## Films with (001) faces: maximum atomic spin moment, density of states near the Fermi level and work function

For this table we took 6 films with (001) faces and ran vdW-DF-cx calculations in SIESTA to get their maximum atomic spin moment, density of states near the Fermi level and work function. Before any of this, the crystal structures had been relaxed with PBE.

```
crystal      crystal structure    film  max. spin moment of an atom (μB)  DOS within 0.2 eV of the Fermi level (states/eV per atom)  work function (eV)
NiPd(001)                 Pmmn  21.6 Å                               0.9                                                       1.74                 4.6
Ni3Pt2(001)               C2/m   8.4 Å                               0.8                                                       1.71                 4.5
CoNiPt(001)               P2/m  12.8 Å                               1.9                                                       1.29                 5.0
FeCo4(001)                Immm   6.3 Å                               2.7                                                       1.13                 4.1
Fe3Ni2(001)               Immm   6.7 Å                               2.6                                                       1.03                 4.0
Co3Cu2(001)               Immm   6.3 Å                               1.7                                                       1.00                 4.3
```

On the whole, work function and density of states near the Fermi level moved together here. Where the work function was larger, the density of states near the Fermi level was mostly higher. CoNiPt(001) and NiPd(001) were among the cases that broke the trend. With 5.0 eV, CoNiPt(001) had a work function that was larger than the 4.6 eV of NiPd(001), and still its density of states near the Fermi level of 1.29 states/eV per atom was lower than the 1.74 states/eV per atom of NiPd(001).